For 7 crystals of space group C2/m that contain selenium we calculated the volume per atom, minimum optical phonon frequency and Young's modulus with MACE-MPA-0, using MACE, and the results are collected in the table below.

```
crystal      volume per atom (Å³)  min. optical phonon at Γ (cm⁻¹)  Young's modulus (GPa)
Lu4TiSe4O4                 18.294                             59.2                    113
Lu4HfSe4O4                 18.818                             58.0                    104
Lu4ZrSe4O4                 18.940                             46.5                    100
Ge5Se3S2                   21.719                            −70.8                     83
Ge3PbTe2Se2                26.858                            −72.6                     56
TlBiTeSe                   33.612                             31.9                     38
HfPtSn2Se8                 26.902                            −29.9                     34
```

At one end of the range sits Lu4TiSe4O4, whose minimum optical phonon frequency is 59.2 cm⁻¹, and at the other end sits Ge3PbTe2Se2, with −72.6 cm⁻¹. As a rule, though not in every case, the crystals with a higher Young's modulus are also those with a higher minimum optical phonon frequency.

A counterexample is Ge5Se3S2, whose Young's modulus (83 GPa) is higher than that of TlBiTeSe (38 GPa) but whose minimum optical phonon frequency (−70.8 cm⁻¹) is lower than the value for TlBiTeSe (31.9 cm⁻¹). A further case is Ge3PbTe2Se2 compared with HfPtSn2Se8: the Young's modulus of Ge3PbTe2Se2 is higher (56 GPa against 34 GPa), and still its minimum optical phonon frequency of −72.6 cm⁻¹ is lower than the −29.9 cm⁻¹ found for HfPtSn2Se8. The minimum optical phonon frequency follows no steady trend along Lu4TiSe4O4 59.2 cm⁻¹, Lu4ZrSe4O4 46.5 cm⁻¹, Lu4HfSe4O4 58.0 cm⁻¹, even though only one element changes down its group. Where the phonon table shows a negative frequency, this denotes an imaginary frequency, so the structure cannot be considered stable in this form.